Below are 8 films with (001) faces. For each one, the table gives surface energy, mean nearest-neighbour distance and work function. The values come from PBEsol calculations in GPAW.

```
crystal,crystal structure,film,surface energy (J/m²),mean nearest-neighbour distance (Å),work function (eV)
CaBi2(001),Cmcm,6.8 Å,0.711,3.240,3.96
CaAg(001),Cmcm,18.3 Å,0.761,2.955,3.13
Y5Ru2(001),C2/c,7.1 Å,1.368,2.656,3.30
MnAs(001),Pnma,11.9 Å,1.659,2.356,4.75
NiPdSi2(001),P2_1/m,11.7 Å,1.935,2.310,4.60
V3Si4As2(001),C222,12.9 Å,2.026,2.433,4.36
ZrTiSi4(001),P2/c,6.4 Å,2.212,2.463,4.20
IrW(001),Pmma,4.8 Å,2.812,2.649,5.22
```

The mean nearest-neighbour distance ranges from 2.310 Å for NiPdSi2(001) to 3.240 Å for CaBi2(001). There is a tendency here. A larger work function mostly means a smaller mean nearest-neighbour distance. The tendency does not hold for IrW(001) and NiPdSi2(001). The work function is 5.22 eV for IrW(001) and 4.60 eV for NiPdSi2(001). The mean nearest-neighbour distance is 2.649 Å for IrW(001) and 2.310 Å for NiPdSi2(001), so larger for IrW(001).